The table collects the calculated density of states near the Fermi level and maximum atomic spin moment of 8 crystals that contain copper, obtained with revPBE as implemented in FLEUR MaX-R8.1. The calculations were carried out on structures that had already been relaxed with PBEsol. The mean atomic mass listed in the table is obtained from the formula alone, not from the calculations.

```
crystal            DOS within 0.2 eV of the Fermi level (states/eV per atom)  max. spin moment of an atom (μB)  mean atomic mass (u)
NiCu2Ru (P4/mmm)                                                        1.37                             0.696                  71.7
CoNiCu2 (I-4m2)                                                         1.21                             1.586                  61.2
CoCu (Pmmn)                                                             0.86                             1.575                  61.2
Co2NiCu2 (R3m)                                                          0.74                             1.686                  60.7
In2CoCu (P-6m2)                                                         0.66                             0.913                  88.0
CoCu3 (Cmmm)                                                            0.66                             1.600                  62.4
MnCuCl4 (Cmmm)                                                          0.49                             4.053                  43.4
FeCu2GeS4 (I-42m)                                                       0.24                             2.952                  48.0
```

The maximum atomic spin moment is largest for MnCuCl4 (4.053 μB) and smallest for NiCu2Ru (0.696 μB). Crystals with a higher mean atomic mass tend to have a smaller maximum atomic spin moment. One deviation is seen for CoCu3 compared with CoCu: the mean atomic mass is higher for CoCu3 (62.4 u) than for CoCu (61.2 u), whereas the maximum atomic spin moment of CoCu3 (1.600 μB) is larger than that of CoCu (1.575 μB). The 5 crystals that contain cobalt have a mean maximum atomic spin moment of 1.472 μB, compared with 2.567 μB for the remaining crystals.